Data brief: density, mean nearest-neighbour distance and formation energy of crystals of space group R-3m

Below are density, mean nearest-neighbour distance and formation energy of 13 crystals of space group R-3m. None of the values is measured. They were computed in Quantum ESPRESSO with PBE. The formula determines the mean atomic mass. No calculation was involved.

| crystal | density (g/cm³) | mean atomic mass (u) | mean nearest-neighbour distance (Å) | formation energy (eV/atom) |
|---|---|---|---|---|
| Sc6GaN7 | 4.6 | 31.25 | 2.2348 | -1.639 |
| CoAg | 9.5 | 83.40 | 2.7133 | 0.438 |
| Al2Cu3Ag3 | 7.9 | 71.03 | 2.5670 | -0.043 |
| Hf2CO | 12.9 | 96.25 | 2.2783 | -1.765 |
| In4Si3GeO14 | 6.3 | 38.19 | 1.8952 | -1.984 |
| Fe4Co | 8.1 | 56.46 | 2.4579 | -0.044 |
| Sn2SeS | 5.5 | 87.11 | 2.9550 | -0.419 |
| TiW4 | 16.2 | 156.65 | 2.7314 | -0.097 |
| ZrHf6C7 | 11.7 | 89.02 | 2.3279 | -0.979 |
| Sc3AlN4 | 4.2 | 27.23 | 2.1941 | -1.709 |
| MoB2 | 7.1 | 39.19 | 1.9364 | -0.448 |
| Hf5Al2C3 | 10.2 | 98.24 | 2.4130 | -0.797 |
| Li3FeNi3O8 | 4.6 | 25.38 | 1.9396 | -1.260 |

The trend is positive. A higher density usually comes with a higher mean atomic mass. Fe4Co goes against this trend. Its density is higher than that of Sn2SeS, 8.1 g/cm³ against 5.5 g/cm³. Yet its mean atomic mass is lower, 56.46 u against 87.11 u. Sn2SeS falls below Fe4Co in density. It does so with the heavier atoms. The explanation is volume per atom: 26.318 Å³ for Sn2SeS, 11.611 Å³ for Fe4Co. Density is mean atomic mass divided by that volume.